# Results for crystals of two elements: density of states near the Fermi level and Fermi velocity

The following table contains calculated density of states near the Fermi level and Fermi velocity for 6 crystals of two elements. The calculations were done with PW91 in ABINIT. The crystal structures had been relaxed with PBEsol before these calculations. The column with the mean atomic mass is determined by the formula of each crystal rather than by the calculations.

```
crystal     structure  mean atomic mass (u)  DOS within 0.2 eV of the Fermi level (states/eV per atom)  mean Fermi velocity (×10⁵ m/s)
SiC           WC type                  20.0                                                       0.28                            10.8
TiN         rock salt                  30.9                                                       0.41                             7.3
CoCu          WC type                  61.2                                                       1.00                             3.2
Al2Pt    antifluorite                  83.0                                                       0.39                             9.9
CdTe            I-4m2                 120.0                                                       0.35                            10.5
HgTe            I-4m2                 164.1                                                       0.39                            11.1
```

Of the crystals in the table, HgTe has the highest Fermi velocity (11.1 ×10⁵ m/s) and CoCu the lowest (3.2 ×10⁵ m/s). In general, the Fermi velocity is lower where the density of states near the Fermi level is higher, though not in every case. The tendency does not hold for HgTe and CdTe. The density of states near the Fermi level of HgTe is higher (0.39 states/eV per atom, against 0.35 states/eV per atom for CdTe). Its Fermi velocity is higher (11.1 ×10⁵ m/s, against 10.5 ×10⁵ m/s).